For 19 films that contain lead, the work function and surface energy were calculated with PBE using SIESTA 5.4.2, and the results are collected in the table below.

| crystal | crystal structure | film | work function (eV) | surface energy (J/m²) |
|---|---|---|---|---|
| InPbTe2(11-20) | R-3m | 9.0 Å | 4.3 | 0.214 |
| WPb2(0001) | P6_222 | 12.7 Å | 3.9 | 0.406 |
| YPb3(111) | Cu3Au type | 14.1 Å | 3.4 | 0.436 |
| SiGe2Pb(11-20) | R3m | 6.3 Å | 4.1 | 0.496 |
| Sr4PdPb(100) | Pmn2_1 | 5.3 Å | 0.6 | 0.527 |
| SiPb(10-10) | wurtzite | 15.3 Å | 4.3 | 0.530 |
| Sn2Pb3S5(010) | C2/m | 6.3 Å | 3.8 | 0.546 |
| PtRhPb4(110) | Cmme | 5.1 Å | 3.8 | 0.591 |
| Pb2SeS(11-20) | R-3m | 6.5 Å | 4.1 | 0.594 |
| Pd2PbAs2(100) | P4/nmm | 8.8 Å | 4.5 | 0.599 |
| PdPb2(101) | I4/mcm | 6.8 Å | 3.7 | 0.605 |
| Pb5SeS4(11-20) | R-3m | 6.4 Å | 4.1 | 0.609 |
| LiCuPb(11-20) | P6_3/mmc | 9.3 Å | 3.9 | 0.720 |
| CaMn2Pb2(100) | I4/mmm | 9.0 Å | 3.5 | 0.820 |
| CrCoIrPb(110) | F-43m | 4.5 Å | 4.0 | 0.900 |
| SiGePbC(11-20) | R3m | 5.8 Å | 4.4 | 0.929 |
| SrNb2PbO6(100) | I-42m | 8.6 Å | 2.9 | 1.114 |
| Zr2SiPb(100) | Pmn2_1 | 8.0 Å | 3.5 | 1.347 |
| NbCoPb(110) | half-Heusler | 8.5 Å | 3.9 | 1.770 |

The work function ranges from 0.6 eV for Sr4PdPb(100) up to 4.5 eV for Pd2PbAs2(100). There is no evident trend linking the work function to the surface energy across these entries.

If the table is divided according to whether the crystals contain palladium, the 3 that do have a mean work function of 2.9 eV and the rest 3.9 eV. Sr4PdPb(100) and SiPb(10-10) have almost the same surface energy (0.527 J/m² and 0.530 J/m²) but a clearly different work function (0.6 eV and 4.3 eV).